Overview of mean nearest-neighbour distance and density in crystals that contain gallium

We ran PET-OMAD-S+D3(BJ) calculations in UPET for 16 crystals that contain gallium, and the table shows the resulting mean nearest-neighbour distance and density. Keep in mind that the mean atomic mass comes from the chemical formula, not from the calculations.

| crystal | structure | mean nearest-neighbour distance (Å) | mean atomic mass (u) | density (g/cm³) |
|---|---|---|---|---|
| GaInSb2 | R3m | 2.66 | 107.02 | 5.848 |
| GaIn3As3P | R3m | 2.52 | 83.74 | 5.477 |
| GaBSb2 | P-4m2 | 2.37 | 81.01 | 6.102 |
| Ga6As5P | P3m1 | 2.40 | 68.66 | 5.291 |
| ScGaAs2 | P3m1 | 2.48 | 66.13 | 4.514 |
| Ga5As3P2 | R3m | 2.37 | 63.53 | 5.027 |
| AlGa2In3AsN5 | P3m1 | 2.04 | 54.65 | 6.196 |
| GaP | wurtzite | 2.33 | 50.35 | 4.278 |
| Al2Ga3P5 | R3m | 2.34 | 41.80 | 3.521 |
| AlGa3B4As4N4 | P-6m2 | 1.88 | 39.69 | 4.390 |
| YAlGa2N4 | Pm | 1.93 | 38.92 | 5.239 |
| Sc2AlGaS6 | R3 | 2.39 | 37.90 | 3.385 |
| NbGaO4 | C2/m | 1.88 | 37.77 | 5.090 |
| ScAl3Ga4N8 | Pm | 1.91 | 32.30 | 4.803 |
| Li2AlGaO4 | C2/m | 1.96 | 21.82 | 4.418 |
| GaB7P4N4 | Pmm2 | 1.59 | 20.33 | 2.849 |

There is a general trend in the table for the mean nearest-neighbour distance to be larger where the mean atomic mass is higher. The trend does not hold for AlGa2In3AsN5 and Sc2AlGaS6. AlGa2In3AsN5 has a higher mean atomic mass than Sc2AlGaS6 (54.65 u and 37.90 u). Its mean nearest-neighbour distance of 2.04 Å is still smaller than the 2.39 Å of Sc2AlGaS6. Although Sc2AlGaS6 and NbGaO4 match closely in mean atomic mass, at 37.90 u and 37.77 u, they differ clearly in mean nearest-neighbour distance, at 2.39 Å and 1.88 Å. At the upper end of the mean nearest-neighbour distance range is GaInSb2, with 2.66 Å. At the lower end is GaB7P4N4, with 1.59 Å. Calculations of this kind do not show whether all of these crystals can actually be made, and some of them exist only on paper.